Calculated volume per atom and formation energy of crystals that contain boron

This table lists the volume per atom and formation energy of 9 crystals that contain boron, calculated with TPSS in VASP. No calculation is needed for the mean atomic mass, since the formula fixes it.

```
crystal,structure,volume per atom (Å³),formation energy (eV/atom),mean atomic mass (u)
B6Sb5As,P3m1,17.58,0.3522,62.4
B6Sb5P,P3m1,17.21,0.3359,58.7
InBN2,R3m,10.68,0.1920,38.4
YB6,Pm-3m,9.78,-0.4342,22.0
LuYB4C4,P4/m,9.71,-0.5386,35.5
YB2C2,P4/mbm,10.16,-0.5669,26.9
AlB3N4,P-43m,7.06,-0.9764,14.4
AlBN2,P-4m2,8.16,-1.0571,16.5
BN,wurtzite,5.97,-1.1918,12.4
```

Crystals with a higher mean atomic mass tend to have a higher formation energy as well. LuYB4C4 doesn't follow this tendency: its mean atomic mass is higher than that of YB6 (35.5 u against 22.0 u), yet its formation energy is lower (-0.5386 eV/atom against -0.4342 eV/atom). B6Sb5As comes out on top for formation energy with 0.3522 eV/atom, while BN sits at the bottom with -1.1918 eV/atom. The mean formation energy is -0.7583 eV/atom across the 4 crystals that contain nitrogen, compared with -0.1703 eV/atom across the others.